## Films that contain lead: band gap, mean nearest-neighbour distance and electron affinity

The values below are calculated, not measured. They give the band gap, mean nearest-neighbour distance and electron affinity of 11 films that contain lead, from PBEsol runs in VASP.

\begin{tabular}{lrrrrr}
\hline
crystal & crystal structure & film & band gap (eV) & mean nearest-neighbour distance (Å) & electron affinity (eV) \\
\hline
SnPb2Te2Se(100) & Imm2 & 4.4 Å & 0.7 & 2.86 & 3.6 \\
Sn4Pb2Te3Se3(110) & P2/m & 7.6 Å & 0.5 & 2.83 & 4.4 \\
PbSe(001) & rock salt & 9.1 Å & 0.7 & 2.96 & 3.8 \\
Pb3Te2Se(10-10) & P-3m1 & 15.5 Å & 0.5 & 3.02 & 4.0 \\
CsPbBr3(100) & I4/mcm & 12.2 Å & 2.2 & 3.04 & 3.6 \\
PbClF(100) & P4/nmm & 8.1 Å & 3.8 & 2.52 & 2.9 \\
SnPb3Te2Se2(100) & C2/m & 21.6 Å & 0.2 & 3.00 & 3.7 \\
Pb3TeSe2(010) & P2\_1/m & 8.8 Å & 0.9 & 2.89 & 3.9 \\
PbO2(001) & rutile & 5.1 Å & 0.2 & 2.05 & 6.1 \\
CaPbTe2(11-20) & R-3m & 4.5 Å & 2.1 & 2.99 & 2.9 \\
BaSn2PbS4(010) & C2/m & 6.3 Å & 0.6 & 2.66 & 3.3 \\
\hline
\end{tabular}

The band gap averages 0.6 eV over the 6 crystals that contain selenium. Over the other crystals it averages 1.8 eV. Crystals with a larger electron affinity mostly have a smaller band gap. There are exceptions. BaSn2PbS4(010) and Pb3TeSe2(010) are a counterexample. With 3.9 eV against 3.3 eV, Pb3TeSe2(010) has the larger electron affinity. But its band gap is larger: 0.9 eV, against 0.6 eV for BaSn2PbS4(010).